Table of density of states near the Fermi level and mean nearest-neighbour distance for films with (110) faces that contain nitrogen

The density of states near the Fermi level and mean nearest-neighbour distance shown here for 7 films with (110) faces that contain nitrogen are calculated values. SIESTA was used, with LDA as the method.

```
crystal        crystal structure                    film  DOS within 0.2 eV of the Fermi level (states/eV per atom)  mean nearest-neighbour distance (Å)
Ga3In2N5(110)                  –  8 Å, In at the surface                                                        0.1                                2.077
MnFe2N3(110)                   –  9 Å, Mn at the surface                                                        0.5                                1.770
TiN(110)               rock salt                  10.4 Å                                                        0.4                                2.034
Fe2NiN3(110)                   –  9 Å, Ni at the surface                                                        0.7                                1.764
HfN(110)               rock salt                  11.3 Å                                                        0.4                                2.174
AlFe2N3(110)                   –  9 Å, Al at the surface                                                        0.5                                1.785
FeN(110)                       –  9 Å, Fe at the surface                                                        0.7                                1.777
```

Density of states near the Fermi level and mean nearest-neighbour distance tend to run in opposite directions: where the density of states near the Fermi level is higher, the mean nearest-neighbour distance is mostly smaller. This does not hold for every pair. HfN(110) has a higher density of states near the Fermi level than Ga3In2N5(110) (0.4 states/eV per atom against 0.1 states/eV per atom), but a larger mean nearest-neighbour distance (2.174 Å against 2.077 Å). Among the listed crystals, the mean nearest-neighbour distance is largest for HfN(110), at 2.174 Å, and smallest for Fe2NiN3(110), at 1.764 Å.